## The mean nearest-neighbour distance and band gap of crystals of space group I4/mcm

Using GPAW and r2SCAN, we obtained the mean nearest-neighbour distance and band gap of 10 crystals of space group I4/mcm, listed in the table that follows. The mean atomic mass listed alongside is simply derived from each formula.

\begin{tabular}{lrrr}
\hline
crystal & mean nearest-neighbour distance (Å) & band gap (eV) & mean atomic mass (u) \\
\hline
Cr2B & 2.1635 & 0.00 & 38.3 \\
Mo5SiB2 & 2.2916 & 0.00 & 66.2 \\
Ta5Si3 & 2.5606 & 0.00 & 123.6 \\
Zr2Ni & 2.7069 & 0.00 & 80.4 \\
Ga5Pd & 2.5878 & 0.00 & 75.8 \\
GaInSe2 & 2.6173 & 0.00 & 85.6 \\
Ta5Ge3 & 2.6326 & 0.00 & 140.3 \\
Mo2B & 2.3756 & 0.00 & 67.6 \\
W2B & 2.3817 & 0.00 & 126.2 \\
Hf2Ge & 2.7663 & 0.00 & 143.2 \\
\hline
\end{tabular}

On the whole, the mean nearest-neighbour distance rises with the mean atomic mass. The trend does not hold for W2B and Zr2Ni. Although the mean atomic mass of W2B is higher (126.2 u versus 80.4 u), its mean nearest-neighbour distance (2.3817 Å) is smaller than that of Zr2Ni (2.7069 Å). Down the group, the mean nearest-neighbour distance increases without interruption: Cr2B 2.1635 Å, Mo2B 2.3756 Å, W2B 2.3817 Å.